Computed density and volume per atom of crystals of the CsCl type

In this experiment 19 crystals of the CsCl type were calculated with EAM in LAMMPS, and their density and volume per atom are set out below. The mean atomic mass is not a calculated result. It follows directly from the chemical formula.

| crystal | density (g/cm³) | mean atomic mass (u) | volume per atom (Å³) |
|---|---|---|---|
| AuW | 18.64 | 190.41 | 16.96 |
| TaAu | 17.02 | 188.96 | 18.43 |
| CoPt | 16.97 | 127.01 | 12.43 |
| NiAu | 15.26 | 127.83 | 13.91 |
| TaFe | 14.20 | 118.40 | 13.84 |
| TaCu | 13.96 | 122.25 | 14.54 |
| TaMo | 13.75 | 138.45 | 16.72 |
| TaAg | 13.31 | 144.41 | 18.01 |
| ZrPt | 12.05 | 143.15 | 19.72 |
| AlPt | 11.96 | 111.03 | 15.42 |
| TiTa | 10.64 | 114.41 | 17.85 |
| CuPd | 10.34 | 84.98 | 13.65 |
| CoAg | 9.75 | 83.40 | 14.20 |
| FeMo | 9.24 | 75.90 | 13.64 |
| TiPd | 7.64 | 77.14 | 16.77 |
| TiCu | 6.30 | 55.71 | 14.69 |
| TiCo | 6.25 | 53.40 | 14.18 |
| ZrTi | 5.73 | 69.55 | 20.15 |
| AlCu | 5.37 | 45.26 | 13.99 |

The density and the mean atomic mass broadly go together: crystals whose density is higher mostly have a higher mean atomic mass. The tendency fails for CoPt relative to TaAg: the density is higher for CoPt (16.97 g/cm³, as against 13.31 g/cm³), whereas the mean atomic mass is lower (127.01 u, as against 144.41 u).

The volume per atom of TaAg is 18.01 Å³, while that of CoPt is 12.43 Å³. This difference outweighs the heavier atoms of TaAg and makes it the less dense crystal. The highest density belongs to AuW (18.64 g/cm³) and the lowest to AlCu (5.37 g/cm³).